For 13 crystals that contain selenium, the formation energies given here were computed at the PBE+D3(BJ) level using GPAW 26.7.0. The mean atomic mass requires no calculation beyond the chemical formula of each crystal.

| crystal | structure | formation energy (eV/atom) | mean atomic mass (u) |
|---|---|---|---|
| KGaSeS | P3m1 | −0.2131 | 55 |
| PSe | P-3m1 | 0.0402 | 55 |
| Ta2Pt2Se7S | Pm | −0.5414 | 111 |
| Bi2Sb2Se5S | Pm | −0.3391 | 109 |
| TiW3Se4S4 | P-6m2 | −0.8358 | 87 |
| Na4Ga4Se7S | P3m1 | −0.1567 | 60 |
| Zr3Te4Se2 | P3m1 | −1.0420 | 105 |
| Bi2As2Te5Se | P2/m | −0.1020 | 128 |
| NbSeS | Cm | −1.0191 | 68 |
| TiSn3Se8 | P2/m | −0.5051 | 86 |
| Bi6TeSe5 | P3m1 | −0.3065 | 148 |
| Nb2W2TeSe7 | Cm | −0.6454 | 103 |
| W2Mo2SeS7 | P3m1 | −0.9371 | 72 |

- The highest formation energy in the table belongs to PSe (0.0402 eV/atom), and the lowest to Zr3Te4Se2 (−1.0420 eV/atom).
- The formation energies and mean atomic masses listed here do not follow each other in any evident way.
- A mean formation energy of −0.8061 eV/atom is found for the 3 crystals that contain tungsten, against −0.4185 eV/atom for all other entries.